The band gap, ionisation energy and electron affinity of films that contain phosphorus

For 10 films that contain phosphorus, the band gap, ionisation energy and electron affinity were calculated with PBEsol using VASP, and the results are collected in the following table. All structures had first been relaxed using PBE, and these calculations start from the relaxed geometries.

| crystal | crystal structure | film | band gap (eV) | ionisation energy (eV) | electron affinity (eV) |
|---|---|---|---|---|---|
| In3SbP2(100) | I-4m2 | 6.6 Å | 0.19 | 4.730 | 4.5 |
| B6As2PN3(10-10) | P31m | 8.9 Å | 0.30 | 4.538 | 4.2 |
| P2Te3(010) | Pnma | 5.8 Å | 0.31 | 4.812 | 4.5 |
| GaIn2As2P(11-20) | P3m1 | 6.3 Å | 0.54 | 5.110 | 4.6 |
| LiP5(100) | Pna2_1 | 5.3 Å | 0.65 | 4.579 | 3.9 |
| Si2P2O(010) | Cmc2_1 | 12.7 Å | 0.98 | 5.247 | 4.3 |
| AlBPN(11-20) | P3m1 | 9.5 Å | 1.55 | 5.067 | 3.5 |
| GaInP2(11-20) | P3m1 | 8.1 Å | 1.63 | 5.447 | 3.8 |
| AlInAsP(11-20) | R3m | 4.1 Å | 1.90 | 5.599 | 3.7 |
| AlPO4(001) | P2_1 | 9.0 Å | 3.68 | 7.861 | 4.2 |

- Of all the entries, In3SbP2(100) shows the smallest band gap and AlPO4(001) the largest, with values of 0.19 eV and 3.68 eV respectively.
- A larger band gap usually goes together with a higher ionisation energy in this table.
- The comparison of LiP5(100) with P2Te3(010) runs against this pattern. Although LiP5(100) has a larger band gap (0.65 eV versus 0.31 eV), its ionisation energy of 4.579 eV is lower than that of P2Te3(010) (4.812 eV).
- The 3 crystals that contain aluminium have a mean band gap of 2.38 eV, compared with 0.66 eV for the others.